The table lists the effective hole mass and band gap of 8 crystals of four elements, as calculated at the rVV10 level with VASP. Unlike the other quantities, the mean atomic mass follows from the composition alone and was not obtained from the calculations.

| crystal | structure | mean atomic mass (u) | hole mass (mₑ) | band gap (eV) |
|---|---|---|---|---|
| LiCoH4O4 | P-1 | 13 | 5.77 | 1.2 |
| H2SeC4N | P2_1/c | 18 | 2.77 | 2.6 |
| H4CSN2 | P-42_1m | 10 | 2.17 | 3.5 |
| Mo2Te2SeS | Cm | 93 | 1.44 | 0.5 |
| Ca2TiSnO6 | P4mm | 34 | 1.44 | 2.0 |
| H4SeCN2 | Pmc2_1 | 15 | 1.05 | 2.6 |
| MoGePbO6 | P312 | 52 | 0.64 | 0.6 |
| AlGaBN3 | P-3m1 | 25 | 0.51 | 1.4 |

- Of all entries, H4CSN2 has the largest band gap and Mo2Te2SeS the smallest, with 3.5 eV and 0.5 eV respectively.
- The band gap and the mean atomic mass are found to change in opposite directions in most cases.
- Not every pair fits. For H2SeC4N the band gap is 2.6 eV and the mean atomic mass is 18 u. For LiCoH4O4 they are 1.2 eV and 13 u. The mean atomic mass of H2SeC4N is higher, although its band gap is larger.
- For the 3 entries that contain carbon, the band gap averages 2.9 eV. The remaining entries average 1.1 eV.